### Band gap and effective electron mass for a set of crystals of space group R-3

We calculated the band gap and effective electron mass of 9 crystals of space group R-3 with PW91. The runs were done in SIESTA 5.4.2. The table shows the results. All structures had been relaxed with PBEsol first. That is a different method from the one used here. The mean atomic mass comes from the formula, not from the calculations.

```
crystal	band gap (eV)	electron mass (mₑ)	mean atomic mass (u)
Li2NbSbO6	2.710	0.7	32.5
Ti3SnO8	1.661	1.5	32.5
BaV2Ni2O8	1.180	4.7	37.3
Ge3SnO8	1.040	0.1	38.7
ScAgGe2O6	1.849	0.4	39.4
Li2NbBiO6	1.353	0.7	41.2
BaNi2Sb2O8	0.439	0.4	48.2
TaNbCu2O6	0.545	0.6	49.7
TlAgGe2O6	0.473	0.3	55.4
```

The band gap and the mean atomic mass tend to move in opposite directions. A larger band gap mostly goes with a lower mean atomic mass. The tendency does not hold for ScAgGe2O6 and BaV2Ni2O8. The band gap of ScAgGe2O6 is larger (1.849 eV, against 1.180 eV for BaV2Ni2O8). Its mean atomic mass is higher (39.4 u, against 37.3 u). Compare also Li2NbBiO6 with Ge3SnO8. Li2NbBiO6 has the larger band gap of the two (1.353 eV and 1.040 eV). Even so, the mean atomic mass of Li2NbBiO6 is higher: 41.2 u, against 38.7 u for Ge3SnO8.